# Crystals with the half-Heusler structure that contain tin, calculated effective hole mass, lattice parameter a and band gap

Using the unnamed code with r2SCAN, we computed the effective hole mass, lattice parameter a and band gap of 6 crystals with the half-Heusler structure that contain tin. The table gives the values.

\begin{tabular}{lrrr}
\hline
crystal & hole mass (mₑ) & a (Å) & band gap (eV) \\
\hline
TiPtSn & 0.7 & 6.19 & 0.98 \\
HfPtSn & 0.4 & 6.34 & 1.05 \\
ZrPtSn & 0.4 & 6.38 & 1.12 \\
ThNiSn & 0.4 & 6.56 & 0.45 \\
ThPdSn & 0.3 & 6.78 & 0.43 \\
ThPtSn & 0.2 & 6.80 & 0.87 \\
\hline
\end{tabular}

The effective hole mass ranged from 0.2 mₑ for ThPtSn to 0.7 mₑ for TiPtSn. As a tendency, a larger effective hole mass went with a smaller lattice parameter a in this table. For the 3 crystals that contain thorium, the mean effective hole mass came to 0.3 mₑ, compared with 0.5 mₑ for the others.